Computed values of volume per atom and density for crystals that contain tellurium

Calculations with PBE, run in Quantum ESPRESSO 7.5, provide the volume per atom and density of the 11 crystals that contain tellurium listed below. The mean atomic mass is not a result of the calculations but follows directly from the chemical formula.

\begin{tabular}{lrrr}
\hline
crystal & volume per atom (Å³) & mean atomic mass (u) & density (g/cm³) \\
\hline
KIn2AgTe4 (I-4) & 39.858 & 110.9 & 4.62 \\
ZnHgPbTe3 (P3m1) & 37.572 & 142.7 & 6.31 \\
MgCdTe2 (Pmn2\_1) & 35.438 & 98.0 & 4.59 \\
GeBi2Te3Se (Imm2) & 34.445 & 136.1 & 6.56 \\
MgTe2 (R-3m) & 33.611 & 93.2 & 4.60 \\
CsKTeCl6 (F-43m) & 33.280 & 56.9 & 2.84 \\
CuTe2Br (P2\_1/c) & 31.944 & 99.7 & 5.18 \\
SnTeS (F-43m) & 29.713 & 92.8 & 5.19 \\
Zn2Cd2TeSe3 (Pmm2) & 28.052 & 90.0 & 5.33 \\
Sc2GeTe2Se2 (Imm2) & 26.729 & 82.2 & 5.11 \\
BeTe (wurtzite) & 22.728 & 68.3 & 4.99 \\
\hline
\end{tabular}

A larger volume per atom is usually accompanied by a higher mean atomic mass in this table. An exception is CsKTeCl6 compared with Zn2Cd2TeSe3. Its volume per atom is larger: 33.280 Å³ versus 28.052 Å³. Its mean atomic mass is lower: 56.9 u versus 90.0 u. Although the volume per atom of MgTe2 (33.611 Å³) is close to that of CsKTeCl6 (33.280 Å³), the two differ markedly in mean atomic mass, with 93.2 u and 56.9 u. Volumes calculated with PBE tend to be slightly larger than measured ones, so the densities are slightly too low. The calculations say nothing about whether all of these crystals can be prepared, and some of them have so far existed only on paper.